**Calculated band gaps of crystals of four elements**

For 12 crystals of four elements, we calculated the band gaps with PW91 as implemented in GPAW 26.7.0. Structural relaxation was carried out earlier with a separate method, PBE. Unlike the other columns, the mean atomic mass was not calculated but taken from the formula.

```
crystal	band gap (eV)	mean atomic mass (u)
Al4NiCu2Pt (Pmm2)	0.0	61.1
NbSnPb2O6 (Fm-3m)	0.0	72.2
YTiCoNi (Pmc2_1)	0.0	63.6
HfTiSiGe (Pmm2)	0.0	81.8
YMgInAu (F-43m)	0.0	106.3
Li2Co3SbO8 (R-3m)	0.8	31.5
YAlGa4N6 (P3m1)	1.8	39.9
HfSnPb2O6 (P4mm)	2.4	80.8
Al6Cd4SO12 (I-43m)	2.7	36.3
BaCaZr2O6 (Pmm2)	3.2	45.6
Hf2SiGeO8 (R3m)	4.5	48.8
CaLiAlF6 (P-31c)	7.7	20.9
```

There is a tendency for the band gap to be smaller where the mean atomic mass is higher. Hf2SiGeO8 and Li2Co3SbO8 run against this tendency. Hf2SiGeO8 has the higher mean atomic mass of the two (48.8 u against 31.5 u), yet its band gap is larger (4.5 eV against 0.8 eV). Measured band gaps are usually larger than those obtained with PW91.